Tabulated distance to the site's neighbours and substitution energy of iodine-doped crystals

Listed below are 13 iodine-doped crystals together with their distance to the site's neighbours and substitution energy, as calculated with PET-OMAD-S using UPET.

| crystal | crystal structure | defect | mean distance to neighbours (Å) | substitution energy (eV) |
|---|---|---|---|---|
| BaScCuSe3 | Cmcm | I-doped, cell of 36 atoms | 2.81 | 1.207 |
| SnTe | rock salt | I-doped, cell of 32 atoms | 3.26 | −0.051 |
| ZnS | zinc blende | I-doped, cell of 32 atoms | 2.71 | 1.601 |
| KCu4S3 | P4/mmm | I-doped, cell of 32 atoms | 2.90 | 0.084 |
| Cu3Se2 | Cmm2 | I-doped, cell of 30 atoms | 2.84 | 0.375 |
| Bi2Sb2Te3Se3 | C2/m | I-doped, cell of 30 atoms | 3.19 | −0.018 |
| Sc2SeO2 | I4/mmm | I-doped, cell of 25 atoms | 3.36 | 0.729 |
| Hg2TeS | R3m | I-doped, cell of 28 atoms | 3.04 | −0.585 |
| Hg4Te3S | I-42m | I-doped, cell of 32 atoms | 3.08 | −0.385 |
| Zn2Cd4Se3S3 | P3m1 | I-doped, cell of 36 atoms | 2.96 | 0.831 |
| Li2Mg3As2Se | P4/mmm | I-doped, cell of 32 atoms | 2.88 | 1.246 |
| Cd2SeS | P4/mmm | I-doped, cell of 32 atoms | 3.00 | 0.104 |
| TiSe | NiAs type | I-doped, cell of 36 atoms | 2.73 | 2.109 |

Among these crystals, I-doped TiSe has the highest substitution energy, at 2.109 eV, and I-doped Hg2TeS the lowest, at −0.585 eV. In general, a larger distance to the site's neighbours goes with a lower substitution energy, although the trend is not strict. The comparison of I-doped Sc2SeO2 with I-doped Hg2TeS departs from the trend: the distance to the site's neighbours is 3.36 Å for I-doped Sc2SeO2 and 3.04 Å for I-doped Hg2TeS, but the substitution energy is 0.729 eV and −0.585 eV, so I-doped Sc2SeO2 has the higher value. Although the distance to the site's neighbours of I-doped KCu4S3 (2.90 Å) is close to that of I-doped Li2Mg3As2Se (2.88 Å), their substitution energy differs clearly: 0.084 eV against 1.246 eV. Of the crystals in the table, 4 contain tellurium. Their mean substitution energy is −0.260 eV, against 0.921 eV for the others.